Crystals that contain cobalt compared by volume per atom, Poisson's ratio, longitudinal speed of sound and maximum zone-centre phonon frequency without LO shift

Using UPET 0.3.1 with PET-OMat-S, we computed the volume per atom, Poisson's ratio, longitudinal speed of sound and maximum zone-centre phonon frequency without LO shift of 13 crystals that contain cobalt. The table summarizes the results.

| crystal | structure | volume per atom (Å³) | Poisson's ratio | longitudinal speed of sound (km/s) | max. phonon at Γ, no LO shift (cm⁻¹) |
|---|---|---|---|---|---|
| Co7Ru | Cmm2 | 11.1 | 0.237 | 5.474 | 275.26 |
| Na2CoSnO4 | C2/m | 11.8 | 0.256 | 5.870 | 537.24 |
| Co3Ni2 | P-3m1 | 10.8 | 0.270 | 5.605 | 286.56 |
| HfNbCo4Si4 | Cmmm | 13.1 | 0.282 | 6.416 | 516.01 |
| MnCo2Ni4Pd | Pmm2 | 11.6 | 0.290 | 5.431 | 269.05 |
| LuInCo2 | Pmma | 17.3 | 0.295 | 3.952 | 241.80 |
| CoRuSi2 | P2_1 | 12.1 | 0.299 | 6.672 | 443.12 |
| CoNi2Pt3 | P2/m | 13.4 | 0.300 | 4.458 | 236.73 |
| Co2NiCu2Ru3 | C222 | 12.2 | 0.301 | 5.501 | 268.46 |
| Co2PdRuGe4 | Pm | 14.6 | 0.317 | 5.138 | 285.63 |
| FeCo3 | P-3m1 | 11.0 | 0.320 | 4.856 | 271.72 |
| CoCu8 | I4/mmm | 11.7 | 0.339 | 4.927 | 229.37 |
| CoCu2AuSn4 | P3m1 | 19.7 | 0.350 | 3.660 | 223.02 |

Looking across the table, longitudinal speed of sound and maximum zone-centre phonon frequency without LO shift mostly move together, a higher longitudinal speed of sound usually meaning a higher maximum zone-centre phonon frequency without LO shift. Compare Co2NiCu2Ru3 and Co2PdRuGe4: Co2NiCu2Ru3 has the higher longitudinal speed of sound, 5.501 km/s against 5.138 km/s, yet its maximum zone-centre phonon frequency without LO shift of 268.46 cm⁻¹ is lower than the 285.63 cm⁻¹ found for Co2PdRuGe4. The highest maximum zone-centre phonon frequency without LO shift in the table belongs to Na2CoSnO4 (537.24 cm⁻¹), the lowest to CoCu2AuSn4 (223.02 cm⁻¹).